**Crystals of four elements compared by shear modulus and density**

Calculated values of shear modulus and density are tabulated for 7 crystals of four elements. The method is PBEsol+D3(BJ)-ATM and the unnamed program.

| crystal | structure | shear modulus (GPa) | density (g/cm³) |
|---|---|---|---|
| AlGaIn2S6 | P-6m2 | 30 | 4.267 |
| Ga3InSbP3 | R3m | 39 | 4.916 |
| Ga2In2SbP3 | Cmm2 | 34 | 5.043 |
| GaIn3SbP3 | R3m | 31 | 5.145 |
| AlGaIn2O6 | P-6m2 | 84 | 6.320 |
| KLaHf2O6 | P4/mmm | 97 | 7.766 |
| WMoSe2S2 | P-6m2 | 56 | 7.859 |

On the whole, the shear modulus is higher where the density is higher. Compare GaIn3SbP3 with Ga3InSbP3: the density is 5.145 g/cm³ and 4.916 g/cm³ respectively, so GaIn3SbP3 has the higher density, yet its shear modulus is lower (31 GPa against 39 GPa). Splitting the table, the 3 crystals that contain antimony average 35 GPa in shear modulus, while the others average 67 GPa. The highest shear modulus belongs to KLaHf2O6 (97 GPa) and the lowest to AlGaIn2S6 (30 GPa).